## Calculated longitudinal speed of sound, maximum zone-centre phonon frequency without LO shift and shear modulus for crystals of space group Immm that contain oxygen

Below are the longitudinal speed of sound, maximum zone-centre phonon frequency without LO shift and shear modulus of 9 crystals of space group Immm that contain oxygen. None of these numbers are measured. They come from SevenNet-0 calculations done in SevenNet.

| crystal | longitudinal speed of sound (km/s) | max. phonon at Γ, no LO shift (cm⁻¹) | shear modulus (GPa) |
|---|---|---|---|
| HfSi2GeO8 | 8.2 | 922.31 | 125.3 |
| ZrHf3O8 | 6.2 | 733.62 | 90.1 |
| TiNbV2O8 | 8.0 | 689.82 | 59.1 |
| Hf2TiO6 | 6.2 | 658.02 | 82.8 |
| Mg4CdO5 | 7.3 | 583.29 | 71.7 |
| Y2TaP3O | 5.3 | 555.78 | 36.1 |
| ZrNb2O6 | 6.8 | 520.83 | 64.3 |
| Y2TaAs3O | 4.5 | 493.50 | 29.1 |
| Sr2MnO3 | 5.2 | 436.43 | 42.6 |

HfSi2GeO8 has the highest longitudinal speed of sound, at 8.2 km/s, while Y2TaAs3O has the lowest, at 4.5 km/s. On the whole, the maximum zone-centre phonon frequency without LO shift rises along with the longitudinal speed of sound: where the longitudinal speed of sound is higher, the maximum zone-centre phonon frequency without LO shift is usually higher too. The trend does not hold everywhere. Mg4CdO5 has a higher longitudinal speed of sound than ZrHf3O8 (7.3 km/s vs. 6.2 km/s), and still its maximum zone-centre phonon frequency without LO shift (583.29 cm⁻¹) is lower than that of ZrHf3O8 (733.62 cm⁻¹).

These calculations do not show which of the crystals can be made in practice, and some are known only on paper.